Films that contain aluminium, calculated density of states near the Fermi level and work function

Calculated values of density of states near the Fermi level and work function are given below for 18 films that contain aluminium. All calculations used r2SCAN and were run in the unnamed plane-wave code. The geometries used here are those obtained from an earlier relaxation with PBEsol.

```
crystal            crystal structure                     film  DOS within 0.2 eV of the Fermi level (states/eV per atom)  work function (eV)
AlNiCu(110)                     I4mm                   12.3 Å                                                      0.422                 4.8
Al2NiRu(110)                  P4/mmm                    6.3 Å                                                      0.426                 4.8
AlGaNi4Re2(100)                 C2/m                   10.6 Å                                                      1.075                 4.8
Al4Ni3(001)                     C2/m                    6.2 Å                                                      0.613                 4.7
Al2Ni3Cu4(010)                     –  11 Å, Al at the surface                                                      0.509                 4.7
Al5Cu3Ru2(110)                  C2/m                    7.9 Å                                                      0.335                 4.5
Al2NiPt(100)                    P2_1                   14.2 Å                                                      0.252                 4.5
TaNbAl6(010)                    C2/m                    5.7 Å                                                      0.557                 4.4
Al4CuIr(100)                    I422                   12.1 Å                                                      0.367                 4.3
Al3Cu4(11-20)                   R-3m                    6.7 Å                                                      0.313                 4.3
ZnAl4Ni(100)                    I422                   12.1 Å                                                      0.410                 4.3
ZnAl3C3(11-20)                   R3m                    5.1 Å                                                      0.158                 4.2
Al3Cu2(010)                     C2/m                   13.1 Å                                                      0.314                 4.2
Al6Co5Cu5Sn4(110)                  –  10 Å, Sn at the surface                                                      0.525                 4.1
Y2Al3SiSn(010)                    Cm                    6.2 Å                                                      0.538                 3.9
TiAlMoC(11-20)                 P-3m1                    6.0 Å                                                      0.720                 3.6
LaYAl6(11-20)                  P-6m2                    6.4 Å                                                      0.692                 3.6
La2Al2GaAs(010)                 Imm2                    8.7 Å                                                      0.537                 3.2
```

Comparing work function with density of states near the Fermi level across the table shows no obvious pattern.